### Comparing volume per atom, density and band gap across crystals of space group C2 that contain oxygen

I calculated the volume per atom, density and band gap of 20 crystals of space group C2 that contain oxygen with PBE. The program used was VASP. The results are collected in the table. The mean atomic mass follows from the formula alone. No calculation was needed for it.

| crystal | volume per atom (Å³) | density (g/cm³) | band gap (eV) | mean atomic mass (u) |
|---|---|---|---|---|
| CsRbTl2Bi4O8 | 24.805 | 6.7 | 2.24 | 99.4 |
| Ba2Zn3PbO6 | 17.053 | 6.3 | 2.45 | 64.5 |
| Hf3GeO8 | 27.900 | 3.7 | 4.48 | 61.3 |
| Au2SbAsO8 | 17.773 | 5.6 | 1.79 | 59.9 |
| MgHfIn6O12 | 15.388 | 5.8 | 1.08 | 54.2 |
| LaLuNb2O8 | 13.077 | 6.6 | 3.70 | 52.3 |
| SiSn2PbO8 | 14.146 | 5.9 | 0.41 | 50.1 |
| LiTaNbAgO6 | 13.467 | 6.0 | 2.37 | 48.5 |
| LuScGe2O7 | 13.239 | 5.4 | 3.98 | 43.4 |
| SrCaZr2Nb4O16 | 12.341 | 5.3 | 3.17 | 39.1 |
| Zr6TiGeO16 | 11.285 | 5.7 | 3.51 | 38.5 |
| LaYSi2O7 | 14.044 | 4.3 | 4.77 | 36.0 |
| ZrTiGe4O12 | 14.055 | 4.1 | 3.32 | 34.5 |
| Zr2HfTiSi4O16 | 9.794 | 5.5 | 2.40 | 32.4 |
| LuB3O6 | 12.442 | 4.0 | 5.16 | 30.3 |
| InB3O6 | 12.467 | 3.2 | 3.23 | 24.3 |
| Si3GeO8 | 15.368 | 2.6 | 4.65 | 23.7 |
| TiSi2O6 | 15.375 | 2.4 | 4.07 | 22.2 |
| TiSi3O8 | 17.570 | 2.0 | 4.34 | 21.7 |
| GeC2O6 | 9.290 | 3.8 | 4.10 | 21.4 |

The band gap and the density seem to move in opposite directions. There may be exceptions to this. Comparing LaLuNb2O8 and Au2SbAsO8 shows an exception. The band gap is larger for LaLuNb2O8 (3.70 eV) than for Au2SbAsO8 (1.79 eV). The density, however, is higher for LaLuNb2O8 (6.6 g/cm³) than for Au2SbAsO8 (5.6 g/cm³). The mean band gap differs between two groups. It is 4.28 eV for the 3 crystals that contain lutetium. It is 3.08 eV for the others. The largest band gap in the table belongs to LuB3O6 (5.16 eV). The smallest band gap belongs to SiSn2PbO8 (0.41 eV). Compare SrCaZr2Nb4O16 and InB3O6. Their band gap is almost the same, 3.17 eV and 3.23 eV. Their density is not, with 5.3 g/cm³ for SrCaZr2Nb4O16 and 3.2 g/cm³ for InB3O6. Band gaps calculated with PBE are usually smaller than measured ones.